Computed mean nearest-neighbour distance and work function of films that contain aluminium

For 13 films that contain aluminium, the mean nearest-neighbour distance and work function given below were calculated with PBEsol using the unnamed code.

```
crystal            crystal structure                     film  mean nearest-neighbour distance (Å)  work function (eV)
ZnAlIr4B4(110)                  C2/m                    5.7 Å                                 2.13               4.757
Ta2AlC(10-10)               P6_3/mmc                   13.3 Å                                 2.30               4.235
MnAlCo2(110)                 Heusler                    4.0 Å                                 2.34               4.772
Al4SbAsP2(11-20)                 R3m                    6.0 Å                                 2.40               5.153
AlCoAg(100)                     I4mm                    7.2 Å                                 2.44               4.140
Al2Pt(311)              antifluorite                    7.1 Å                                 2.47               4.532
AlPd16Si(001)                      –   8 Å, Si at the surface                                 2.55               5.100
TiTaAl2Ru4(11-20)               R-3m                    6.4 Å                                 2.56               4.649
TaAlSi(001)                        –   8 Å, Al at the surface                                 2.67               3.189
Ti4Al5Ag(110)                 P4/mmm                    4.0 Å                                 2.67               3.947
SrAlGe(11-20)                      –  11 Å, Al at the surface                                 2.76               3.788
LaYAl6(11-20)                  P-6m2                   16.1 Å                                 2.83               3.688
Th4AlAu(101)                       –   9 Å, Au at the surface                                 2.99               3.344
```

A larger mean nearest-neighbour distance tends to go with a smaller work function in this table. For AlPd16Si(001) and Ta2AlC(10-10), the mean nearest-neighbour distance is 2.55 Å and 2.30 Å, and the work function is 5.100 eV and 4.235 eV. Here the crystal with the larger mean nearest-neighbour distance has the larger work function, against the tendency. A second case of this kind involves Al4SbAsP2(11-20) and ZnAlIr4B4(110). Here Al4SbAsP2(11-20) has the larger mean nearest-neighbour distance (2.40 Å versus 2.13 Å), and still the work function of Al4SbAsP2(11-20), 5.153 eV, is larger than that of ZnAlIr4B4(110), 4.757 eV. The largest work function belongs to Al4SbAsP2(11-20), at 5.153 eV. The smallest belongs to TaAlSi(001), at 3.189 eV.